What you see in the table are the effective electron mass, band gap and effective hole mass of 6 crystals that contain aluminium, calculated with PBEsol+D3(BJ) using VASP 6.6.1. These calculations use structures that were relaxed with a different method, r2SCAN. The mean atomic mass is just the formula's atomic masses averaged, so it is not an output of the calculations.

```
crystal,electron mass (mₑ),band gap (eV),hole mass (mₑ),mean atomic mass (u)
GaAlAs2 (Cm),0.09,0.841,0.179,61.64
AlInAs2 (I-42d),0.05,0.708,0.141,72.91
AlInP2 (I-42d),0.34,1.577,0.321,50.94
Al4GaP4N (Imm2),0.19,0.518,0.441,31.56
Al3InO6 (R-3),0.37,3.774,1.969,29.18
InAlSb2 (I-42d),0.03,0.476,0.083,96.33
```

The ranking by mean atomic mass and the ranking by effective hole mass are mirror images here: first by one is last by the other, all the way through. If you scan the effective hole mass column, the top value belongs to Al3InO6 with 1.969 mₑ and the bottom value to InAlSb2 with 0.083 mₑ.